Crystals that contain silicon: calculated band gaps

Table 1 gives calculated values of band gaps for 8 crystals that contain silicon. The calculations used PBE0@PBE and were run in GPAW. The atomic positions and cell shapes had been optimised with PBE in advance. The mean atomic mass is included for reference. It is obtained from the formula rather than computed.

| crystal | structure | mean atomic mass (u) | band gap (eV) |
|---|---|---|---|
| RuSi | P2_13 | 64.6 | 1.084 |
| Si2GeSnO8 | P2/m | 31.3 | 4.631 |
| In2Si2O7 | C2/m | 36.2 | 5.210 |
| SnSiO4 | P2_1 | 35.1 | 5.536 |
| Si3GeO8 | C2/m | 23.7 | 6.307 |
| Si2N2O | Cmc2_1 | 20.0 | 7.143 |
| Y2Si2O7 | C2/m | 31.5 | 7.359 |
| SiO2 | P6_3/mmc | 20.0 | 7.841 |

The data show a tendency for the mean atomic mass and the band gap to move in opposite directions. A crystal with a higher mean atomic mass mostly has a smaller band gap. SnSiO4 runs against this tendency when compared with Si2GeSnO8. Its mean atomic mass is higher, with 35.1 u as opposed to 31.3 u. Its band gap, however, is larger, with 5.536 eV as opposed to 4.631 eV.

With 31.3 u and 31.5 u, the mean atomic masses of Si2GeSnO8 and Y2Si2O7 are close. Their band gaps of 4.631 eV and 7.359 eV are not. Of the crystals listed, SiO2 has the largest band gap, at 7.841 eV. The smallest band gap belongs to RuSi, at 1.084 eV.